The table below lists the band gap and mean nearest-neighbour distance of 7 crystals that contain oxygen. All values were calculated with PBEsol in VASP 6.6.1.

```
crystal             structure  band gap (eV)  mean nearest-neighbour distance (Å)
ReWO6                    Cmmm            0.0                               1.8882
LaTiO3       cubic perovskite            0.0                               2.1153
Sr2LaBiO6              P4/mmm            0.0                               2.3365
CaTi4Cu3O12              Im-3            0.0                               1.9829
AlAgPt3O8                 R3m            1.0                               1.9984
Ca2SeO                 P4/mmm            1.9                               2.7238
Li2CO3                 P2_1/m            4.9                               1.4907
```

If you sort the entries by band gap, the mean nearest-neighbour distance does not follow any clear pattern.